Each row is one of 9 crystals that contain niobium. The transverse speed of sound and maximum zone-centre phonon frequency without LO shift come from calculations with PBEsol. The program was VASP 6.6.1.

```
crystal              transverse speed of sound (km/s)  max. phonon at Γ, no LO shift (cm⁻¹)
NbC (rock salt)                                  5.19                                   542
NbTe2 (CdI2 type)                                1.99                                   260
TiNbAl2Ru4 (P4/mmm)                              3.54                                   367
NbNi4 (I4/m)                                     2.94                                   247
Na2TaNbO6 (Fm-3m)                                4.46                                   954
TaNbAg2 (P4/mmm)                                 1.81                                   200
NbW (Cmmm)                                       2.52                                   236
NbAu3 (P4/mmm)                                   1.70                                   206
RbNbS3 (Amm2)                                    2.12                                   409
```

Crystals with a higher transverse speed of sound tend to have a higher maximum zone-centre phonon frequency without LO shift as well. The rule is not strict. NbNi4 and RbNbS3 break the pattern. With 2.94 km/s against 2.12 km/s, NbNi4 has the higher transverse speed of sound. Its maximum zone-centre phonon frequency without LO shift of 247 cm⁻¹ is lower than the 409 cm⁻¹ of RbNbS3. Of all the crystals here, Na2TaNbO6 has the highest maximum zone-centre phonon frequency without LO shift: 954 cm⁻¹. At the other end sits TaNbAg2, with 200 cm⁻¹.